For 9 crystals of space group P6_3mc that contain carbon I computed the density, formation energy and volume per atom with PBE. The calculations were carried out in VASP 6.6.1, and the table summarizes the results. Unlike the other columns, the mean atomic mass is not a result of the calculations but is fixed by the formula.

```
crystal    mean atomic mass (u)  density (g/cm³)  formation energy (eV/atom)  volume per atom (Å³)
MoSiC2                       37            5.238                        0.25                11.734
TaGeC2                       69            8.574                        0.33                13.441
TiTaC2                       63            8.446                       -0.27                12.428
GePbC2                       76            8.176                        1.05                15.428
TaSiC2                       58            7.765                        0.07                12.460
Ti2MoSiC2                    41            5.652                       -0.69                11.937
Ti2TaSiC2                    55            7.389                       -0.79                12.315
Ti2AlMoC2                    40            5.386                       -0.68                12.472
SiC                          20            3.172                       -0.27                10.495
```

- On the whole, the mean atomic mass rises with the volume per atom: where the volume per atom is larger, the mean atomic mass is mostly higher too.
- I find a departure from this tendency in Ti2AlMoC2 and TiTaC2. The volume per atom is 12.472 Å³ for Ti2AlMoC2 and 12.428 Å³ for TiTaC2, so it is larger for Ti2AlMoC2, yet the mean atomic mass of Ti2AlMoC2, 40 u, is lower than the 63 u of TiTaC2.
- At 15.428 Å³, the volume per atom of GePbC2 is the largest in the table. The smallest volume per atom, 10.495 Å³, belongs to SiC.